The table below lists the elastic constant C11, volume per atom and elastic constant C12 of 9 crystals that contain copper. All values were calculated with PET-OMat-S in UPET.

\begin{tabular}{lrrr}
\hline
crystal & C11 (GPa) & volume per atom (Å³) & C12 (GPa) \\
\hline
AlCu2Ru (Heusler) & 159 & 12.97 & 173.7 \\
TiNb2CoCu6 (P4mm) & 164 & 13.53 & 156.7 \\
NiCu6Pt (Fm-3m) & 197 & 12.23 & 137.2 \\
Al7Ni2Cu3Ru2 (P4mm) & 205 & 13.01 & 119.6 \\
CuPdGe4 (R-3m) & 82 & 18.03 & 86.0 \\
Al4CuRu (P4/nmm) & 149 & 16.52 & 80.0 \\
In7Ni4Cu3 (P3m1) & 40 & 20.11 & 50.4 \\
LiCuBi (half-Heusler) & 38 & 21.42 & 44.3 \\
NaMgCuTe2 (P-4m2) & 62 & 28.26 & 17.9 \\
\hline
\end{tabular}

Crystals with a larger volume per atom mostly have a lower elastic constant C12, though this is a tendency and not a strict rule. The trend does not hold for AlCu2Ru and NiCu6Pt. The volume per atom is 12.97 Å³ for AlCu2Ru and 12.23 Å³ for NiCu6Pt, while the elastic constant C12 is 173.7 GPa and 137.2 GPa respectively, so the elastic constant C12 of AlCu2Ru is higher. The volume per atom is largest for NaMgCuTe2 (28.26 Å³) and smallest for NiCu6Pt (12.23 Å³). The 3 crystals that contain ruthenium have a mean volume per atom of 14.17 Å³, compared with 18.93 Å³ for the others.

Keep in mind that these calculations say nothing about whether each crystal can be made. Some of them are known only from calculations.